### Formation energy and mean nearest-neighbour distance across crystals of three elements

Below you'll find 13 crystals of three elements with their formation energy and mean nearest-neighbour distance. These are calculated values. The method was PBEsol, run in Quantum ESPRESSO 7.5.

| crystal | structure | formation energy (eV/atom) | mean nearest-neighbour distance (Å) |
|---|---|---|---|
| In5TlBi6 | P-4m2 | -0.01 | 3.14 |
| SrPb3Se4 | Pm-3m | -0.92 | 3.06 |
| HgZnTe2 | P4/mmm | -0.09 | 2.91 |
| Hf2Ga3Au3 | Amm2 | -0.42 | 2.81 |
| Hg2SeS | P4/mmm | -0.07 | 2.78 |
| Sc3NiPt2 | P-3m1 | -0.98 | 2.74 |
| MgHg4S5 | I-4m2 | -0.44 | 2.52 |
| HfTi5Si4 | P4/m | -0.83 | 2.51 |
| BiHF2 | P4/mmm | -1.37 | 2.20 |
| CaPtO3 | Cmcm | -1.69 | 2.07 |
| Ga7P3N4 | R3m | -0.28 | 2.06 |
| HfZnO3 | R-3c | -2.70 | 1.95 |
| ZrSiO4 | R-3m | -2.54 | 1.95 |

Crystals with a larger mean nearest-neighbour distance mostly have a higher formation energy as well. It is a tendency, not a strict rule. Compare Sc3NiPt2 with Ga7P3N4. Sc3NiPt2 has the larger mean nearest-neighbour distance of the two, 2.74 Å against 2.06 Å. Its formation energy is still lower, -0.98 eV/atom against -0.28 eV/atom. Another exception is SrPb3Se4 compared with Hg2SeS. SrPb3Se4 has the larger mean nearest-neighbour distance, at 3.06 Å against 2.78 Å. Its formation energy is nonetheless lower, at -0.92 eV/atom against -0.07 eV/atom for Hg2SeS. The highest formation energy belongs to In5TlBi6, with -0.01 eV/atom. The lowest belongs to HfZnO3, with -2.70 eV/atom. Split the table by whether the crystals contain oxygen. The 3 that do average -2.31 eV/atom in formation energy, the others -0.54 eV/atom. Similar mean nearest-neighbour distance doesn't mean similar formation energy here. CaPtO3 and Ga7P3N4 have 2.07 Å and 2.06 Å for the first, and -1.69 eV/atom and -0.28 eV/atom for the second.